For 6 crystals of space group C222 that contain tellurium, we calculated the lattice parameter a, formation energy and density using PET-MAD-S 1.6+D3(BJ) as implemented in UPET, and the results are collected here. We list the mean atomic mass for reference. It follows from the formula.

```
crystal     a (Å)  formation energy (eV/atom)  density (g/cm³)  mean atomic mass (u)
Hg6Te4SeS   6.365                      -0.197              7.8                 152.1
MgCdHgTe3   6.500                      -0.599              5.8                 120.0
Cd6Te4SeS   6.333                      -0.608              5.6                 108.0
Cd10TeSe8S  6.116                      -0.727              5.6                  95.8
Zn6Te4SeS   5.885                      -0.663              5.5                  84.5
Mg6Te4SeS   6.194                      -1.213              3.6                  63.9
```

As a general tendency, the lattice parameter a is larger in crystals whose mean atomic mass is higher. The trend does not hold for Hg6Te4SeS and MgCdHgTe3. Although Hg6Te4SeS has the higher mean atomic mass (152.1 u versus 120.0 u), its lattice parameter a of 6.365 Å is smaller than the 6.500 Å of MgCdHgTe3.

In the series Zn6Te4SeS 5.885 Å, Cd6Te4SeS 6.333 Å, Hg6Te4SeS 6.365 Å, only one element changes, moving down its group, and the lattice parameter a increases every time. At the two ends of the lattice parameter a range sit MgCdHgTe3, with 6.500 Å, and Zn6Te4SeS, with 5.885 Å.